Below are 10 crystals of the CsCl type. For each one the table gives the Debye temperature, elastic constant C11, bulk modulus and lattice parameter a, as calculated with r2SCAN+rVV10 in VASP 6.6.1.

```
crystal  elastic Debye temperature (K)  C11 (GPa)  bulk modulus (GPa)  a (Å)
AlCo                             681.7     338.39              202.89   2.82
FeCo                             545.6     308.13              202.16   2.83
AlRu                             543.6     356.77              228.52   2.98
TiRu                             515.8     472.52              239.45   3.06
AlRh                             512.3     337.56              220.06   2.98
MnRh                             431.4     283.55              192.50   3.02
MgAg                             298.2      94.47               74.14   3.29
MgAu                             234.5     117.45               96.66   3.26
RbAu                             123.4      27.52               18.73   4.04
CsAu                             110.8      24.62               16.81   4.21
```

- The highest bulk modulus in the table belongs to TiRu (239.45 GPa). The lowest bulk modulus belongs to CsAu (16.81 GPa).
- In most cases, the crystals with a higher bulk modulus also show a higher elastic constant C11.
- Exceptions exist. Take AlRh: its bulk modulus, 220.06 GPa, is higher than that of AlCo, 202.89 GPa. Yet its elastic constant C11, 337.56 GPa, is lower than that of AlCo, 338.39 GPa.
- Splitting the table, the 3 entries that contain gold come out at a mean bulk modulus of 44.07 GPa, compared with 194.25 GPa for the remainder.